### Films that contain platinum: work function and density of states near the Fermi level

For 6 films that contain platinum, the following table gives the work function and density of states near the Fermi level as calculated with PBEsol in CP2K. The calculations start from crystal structures relaxed with PBE.

```
crystal          crystal structure                     film  work function (eV)  DOS within 0.2 eV of the Fermi level (states/eV per atom)
VPt2(001)                        –  13 Å, Pt at the surface               5.348                                                      1.149
CoPtW2P2(100)               Pmn2_1                    4.0 Å               5.141                                                      1.019
MnPt3(111)              Cu3Au type                   11.3 Å               5.251                                                      0.889
ZnPtSn2(10-10)               P-3m1                    3.8 Å               4.334                                                      0.618
Al6CuPt2(10-10)              P-3m1                    3.6 Å               4.328                                                      0.609
PdPtTe2(001)                  C2/m                    6.8 Å               4.529                                                      0.539
```

VPt2(001) has the largest work function in the table, 5.348 eV, and Al6CuPt2(10-10) has the smallest, 4.328 eV. On the whole, the density of states near the Fermi level rises with the work function, with some exceptions. The tendency does not hold for MnPt3(111) and CoPtW2P2(100). With 5.251 eV against 5.141 eV, MnPt3(111) has the larger work function, yet its density of states near the Fermi level is lower: 0.889 states/eV per atom against 1.019 states/eV per atom.